The table lists volume per atom and lattice parameter c for 7 crystals of space group P422. All values were calculated with SevenNet-0 in SevenNet. Whether each crystal can be made is not determined by calculations of this kind. Some are known only on paper.

| crystal | volume per atom (Å³) | c (Å) |
|---|---|---|
| HfWTe8 | 30.855 | 6.9702 |
| Th8Cd3Cu | 29.120 | 5.7549 |
| In8Ni3Ag | 20.239 | 5.6360 |
| CoPdW8Si2 | 14.855 | 5.0021 |
| CoCuW8Si2 | 14.487 | 4.9499 |
| CoPtW8Si2 | 14.900 | 4.9762 |
| Nb8Ni2SiSn | 17.030 | 5.2747 |

The largest lattice parameter c in the table is that of HfWTe8, 6.9702 Å. The smallest is that of CoCuW8Si2, 4.9499 Å. The lattice parameter c and the volume per atom mostly rise together. Where the lattice parameter c is larger, the volume per atom is usually larger too. CoPdW8Si2 and CoPtW8Si2 are an example of an exception. Although the lattice parameter c of CoPdW8Si2 is larger, at 5.0021 Å against 4.9762 Å, its volume per atom is smaller, at 14.855 Å³ against 14.900 Å³.